The table below lists 10 films with (010) faces together with their work function and density of states near the Fermi level, all of which were calculated with r2SCAN in VASP 6.6.1. It should be kept in mind that the geometries come from a prior relaxation with LDA.

```
crystal        crystal structure    film  work function (eV)  DOS within 0.2 eV of the Fermi level (states/eV per atom)
TiTaW2(010)                 Cmm2   4.5 Å                 4.7                                                       1.10
TiMo(010)                   Cmmm  18.4 Å                 4.8                                                       1.05
Ti3AlCu2(010)               Pmmn   4.2 Å                 3.8                                                       0.98
NbW(010)                    Cmmm   6.7 Å                 4.8                                                       0.89
W3Mo(010)                   Cmmm   8.9 Å                 4.8                                                       0.61
AuSe(010)                   C2/m   5.6 Å                 4.9                                                       0.47
TiTaAl4(010)                Amm2   7.7 Å                 4.4                                                       0.44
HfTiN2(010)                 C2/m   6.1 Å                 3.3                                                       0.43
NiMo2B2(010)                Immm   6.7 Å                 5.1                                                       0.41
TiO(010)                    C2/m   4.1 Å                 2.6                                                       0.39
```

- NiMo2B2(010) stands out with a work function of 5.1 eV, the largest in the table, while the work function of TiO(010), at 2.6 eV, is the smallest.
- The density of states near the Fermi level does not appear to follow the work function in any clear way for these crystals.
- Grouping the table in two, the 6 crystals that contain titanium reach a mean work function of 3.9 eV, and the other crystals one of 4.9 eV.